Listed below are 14 point defects in crystals that contain strontium together with their maximum shift of a host atom, density of states near the Fermi level and defect formation energy. The values come from r2SCAN calculations performed in VASP 6.6.1.

```
crystal    crystal structure                                     defect  max. shift of a host atom (Å)  DOS within 0.4 eV of the Fermi level (states/eV per atom)  defect formation energy (eV)
SrPd2AsP                I4mm          Sr interstitial, cell of 26 atoms                           2.50                                                       0.32                          3.27
Sr                       bcc           O interstitial, cell of 33 atoms                           0.34                                                       1.37                         -5.69
SrIr2            cubic Laves           N interstitial, cell of 25 atoms                           0.34                                                       0.72                          0.16
SrCuSb              P6_3/mmc        Sb-on-Cu antisite, cell of 24 atoms                           0.34                                                       0.15                          1.13
SrCd2Sb2               P-3m1        Cd-on-Sb antisite, cell of 30 atoms                           0.30                                                       0.16                          2.26
SrPd3O4                Pm-3n        Sr-on-Pd antisite, cell of 32 atoms                           0.24                                                       0.16                         -2.92
Sr2ZrRuO6               I4/m  O vacancy (6-fold site), cell of 29 atoms                           0.21                                                       0.24                          5.11
SrAg2Si2              I4/mmm               Si vacancy, cell of 24 atoms                           0.15                                                       0.33                          1.43
SrN2                  I4/mmm           H interstitial, cell of 25 atoms                           0.14                                                       0.49                          0.72
SrPt2            cubic Laves           H interstitial, cell of 25 atoms                           0.13                                                       0.51                          0.29
SrCa                  P4/mmm               Ca vacancy, cell of 31 atoms                           0.10                                                       1.19                          1.10
SrAl4                 I4/mmm               Sr vacancy, cell of 24 atoms                           0.06                                                       0.26                          2.84
SrPtAs              P6_3/mmc               Sr vacancy, cell of 23 atoms                           0.04                                                       0.61                          4.51
SrAlSi                 P-6m2        Al-on-Si antisite, cell of 24 atoms                           0.03                                                       0.35                          0.58
```

In this set of crystals, the maximum shift of a host atom shows no clear dependence on the density of states near the Fermi level. Among the crystals listed, the Sr interstitial in SrPd2AsP has the largest maximum shift of a host atom, at 2.50 Å, while the Al-on-Si antisite in SrAlSi has the smallest, at 0.03 Å. The energies listed are those of neutral defects, taking the pure elements as the source and sink of the exchanged atoms.